### Table: maximum gap near the Fermi level, distance to the site's neighbours and change in volume per atom for point defects in crystals that contain nitrogen

The table lists maximum gap near the Fermi level, distance to the site's neighbours and change in volume per atom for 11 point defects in crystals that contain nitrogen, calculated with PBEsol in VASP 6.6.1.

| crystal | crystal structure | defect | max. gap near the Fermi level (eV) | mean distance to neighbours (Å) | change in volume (%) |
|---|---|---|---|---|---|
| AlGa2N3 | Cm | 16.7% Mg | 2.5 | 2.04 | 1.11 |
| GaAlN2 | P3m1 | Ge-doped, cell of 48 atoms | 2.2 | 1.94 | 1.06 |
| Sc3Al2GaN6 | Cm | 16.7% O | 1.8 | 2.01 | -2.31 |
| MgGeN2 | R-3m | S-doped, cell of 28 atoms | 1.7 | 2.34 | 6.55 |
| Si5GeN8 | I-4 | 6.25% S | 1.6 | 2.20 | 4.68 |
| Al3Ga2P4N | Cm | Cd-doped, cell of 30 atoms | 0.8 | 2.47 | 1.16 |
| Sc2AlIn3N6 | P3m1 | 16.7% Hg | 0.6 | 2.83 | 5.30 |
| AlBPN | P3m1 | Sn-doped, cell of 36 atoms | 0.5 | 2.14 | 2.44 |
| Sc3InN4 | R-3m | 6.25% C | 0.4 | 2.27 | 0.68 |
| Sn3N4 | P31c | C-doped, cell of 28 atoms | 0.3 | 2.10 | 0.53 |
| AlIn2N3 | P3m1 | Ga-doped, cell of 24 atoms | 0.2 | 2.04 | 0.62 |

As a rule, where the distance to the site's neighbours is larger, the change in volume per atom is larger too. Not every pair follows the rule. The distance to the site's neighbours of C-doped Sn3N4 is larger than that of Ge-doped GaAlN2, 2.10 Å against 1.94 Å, yet its change in volume per atom, 0.53 %, is smaller than that of Ge-doped GaAlN2, 1.06 %. Of all entries, S-doped MgGeN2 has the largest change in volume per atom, 6.55 %, and Sc3Al2GaN6 with 16.7% O the smallest, -2.31 %. Splitting the table gives a mean change in volume per atom of 0.26 % for the 4 crystals that contain gallium and 2.97 % for the rest.